# Calculated defect formation energy and maximum shift of a host atom of point defects in crystals that contain tellurium

The table below listed the defect formation energy and maximum shift of a host atom of 10 point defects in crystals that contain tellurium, all calculated with PET-OMat-S in UPET.

| crystal | crystal structure | defect | defect formation energy (eV) | max. shift of a host atom (Å) |
|---|---|---|---|---|
| AlCuTe2 | P-3m1 | Cu vacancy, cell of 35 atoms | −0.5 | 0.11 |
| Cd2TeSe | R3m | Se-on-Te antisite, −1.2% biaxial strain in the (0001) plane, cell of 28 atoms | −0.4 | 0.13 |
| Li2AlGaTe4 | I-4 | Al-on-Ga antisite, cell of 32 atoms | −0.4 | 0.02 |
| In4Te5S | Cm | H interstitial, cell of 31 atoms | −0.1 | 0.36 |
| GeSb2Te4 | – | Sb vacancy (site 1 of 2), sheet, cell of 27 atoms | 0.6 | 0.55 |
| LaSbTe | P4/nmm | Sb vacancy, cell of 23 atoms | 1.1 | 0.06 |
| Bi4Te5Se | – | Te vacancy (site 2 of 3), sheet, cell of 19 atoms | 1.4 | 0.14 |
| MgHgTe2 | R3m | Hg-on-Te antisite (next to 1 Hg and 3 Mg), cell of 28 atoms | 1.9 | 1.89 |
| Zn4TeSe3 | P-43m | Te vacancy, cell of 31 atoms | 2.9 | 0.87 |
| Al2CdTe4 | I-4 | Al vacancy (site 2 of 2), cell of 34 atoms | 3.2 | 0.75 |

The highest defect formation energy in the table belonged to the Al vacancy in Al2CdTe4, at 3.2 eV, while the Cu vacancy in AlCuTe2 had the lowest defect formation energy, at −0.5 eV. On the whole, the defect formation energy was higher where the maximum shift of a host atom was larger. Comparing the Se-on-Te antisite in Cd2TeSe with the Sb vacancy in LaSbTe gave a counterexample. The maximum shift of a host atom of the Se-on-Te antisite in Cd2TeSe, 0.13 Å, was larger than that of the Sb vacancy in LaSbTe, 0.06 Å, whereas its defect formation energy, −0.4 eV, was lower than the 1.1 eV found for the Sb vacancy in LaSbTe. Another departure appeared when the Sb vacancy in GeSb2Te4 was compared with the Te vacancy in Bi4Te5Se. Although the Sb vacancy in GeSb2Te4 had a larger maximum shift of a host atom (0.55 Å versus 0.14 Å), the defect formation energy we obtained for it, 0.6 eV, was lower than that of the Te vacancy in Bi4Te5Se, which was 1.4 eV.